**Effective electron mass, mean nearest-neighbour distance and effective hole mass for crystals that contain tin: calculated values**

For 13 crystals that contain tin, the effective electron mass, mean nearest-neighbour distance and effective hole mass were calculated with PBE, using VASP, and are collected in the following table.

\begin{tabular}{lrrrr}
\hline
crystal & structure & electron mass (mₑ) & mean nearest-neighbour distance (Å) & hole mass (mₑ) \\
\hline
SiSn2PbO8 & C2 & 0.30 & 1.91 & 2.43 \\
Mg2SiSn2O8 & C2/m & 0.32 & 1.93 & 2.29 \\
SrCaSnPbO6 & Cm & 0.41 & 2.17 & 1.84 \\
HfSnO4 & Cmmm & 0.33 & 2.09 & 1.76 \\
ZrHf2Si4SnO16 & Immm & 0.64 & 1.86 & 1.68 \\
GeSn5O6 & Cm & 0.31 & 2.19 & 1.52 \\
BaSrZrSnO6 & Pmm2 & 0.40 & 2.24 & 1.17 \\
Zn4SnS5 & R3m & 0.19 & 2.40 & 1.01 \\
TiSnP2N6 & Imm2 & 0.79 & 1.72 & 0.90 \\
HfSnPb2O6 & P4mm & 0.36 & 2.16 & 0.72 \\
SrMg2SnH8 & P-3m1 & 0.38 & 1.92 & 0.69 \\
Si7Sn & I-42m & 0.27 & 2.40 & 0.20 \\
Cs2Sn2Br3Cl3 & P-4m2 & 0.17 & 3.09 & 0.09 \\
\hline
\end{tabular}

- The largest mean nearest-neighbour distance in the table is found for Cs2Sn2Br3Cl3 (3.09 Å), and the smallest for TiSnP2N6 (1.72 Å).
- The mean nearest-neighbour distance and the effective electron mass broadly run in opposite directions: the crystals with a larger mean nearest-neighbour distance mostly have a smaller effective electron mass.
- Against this tendency, BaSrZrSnO6 has a larger mean nearest-neighbour distance than SiSn2PbO8 (2.24 Å against 1.91 Å) and still a larger effective electron mass (0.40 mₑ against 0.30 mₑ).
- SrCaSnPbO6 and Mg2SiSn2O8 also depart from the tendency. Of the two, the larger mean nearest-neighbour distance belongs to SrCaSnPbO6 (2.17 Å versus 1.93 Å), whereas the effective electron mass of SrCaSnPbO6, 0.41 mₑ, is larger than the 0.32 mₑ of Mg2SiSn2O8.